### Formation energy and mean nearest-neighbour distance for a set of crystals of space group R3m

The following 8 crystals of space group R3m were calculated with PBEsol in GPAW 26.7.0, and the table gives their formation energy and mean nearest-neighbour distance. Mean atomic masses follow from the formula of each crystal and are not results of the calculations.

| crystal | formation energy (eV/atom) | mean nearest-neighbour distance (Å) | mean atomic mass (u) |
|---|---|---|---|
| TaGe2Sb | 0.17 | 2.637 | 112.0 |
| AlAuSe2 | -0.32 | 2.440 | 95.5 |
| YAsTeSe | -0.64 | 2.811 | 92.6 |
| Ga2SbAs | -0.19 | 2.513 | 84.0 |
| Sc2Ni2SnTe | -0.86 | 2.580 | 75.6 |
| InAgO3 | -0.72 | 2.051 | 54.1 |
| VAlC2 | 0.21 | 1.892 | 25.5 |
| Al8C4SO3 | -0.85 | 1.942 | 21.5 |

At the upper end of the mean nearest-neighbour distance range is YAsTeSe with 2.811 Å. At the lower end is VAlC2 with 1.892 Å. A higher mean atomic mass mostly goes with a larger mean nearest-neighbour distance in this set. The tendency does not hold for AlAuSe2 compared with Sc2Ni2SnTe. With a higher mean atomic mass (95.5 u, against 75.6 u for Sc2Ni2SnTe), AlAuSe2 has a smaller mean nearest-neighbour distance, 2.440 Å against 2.580 Å.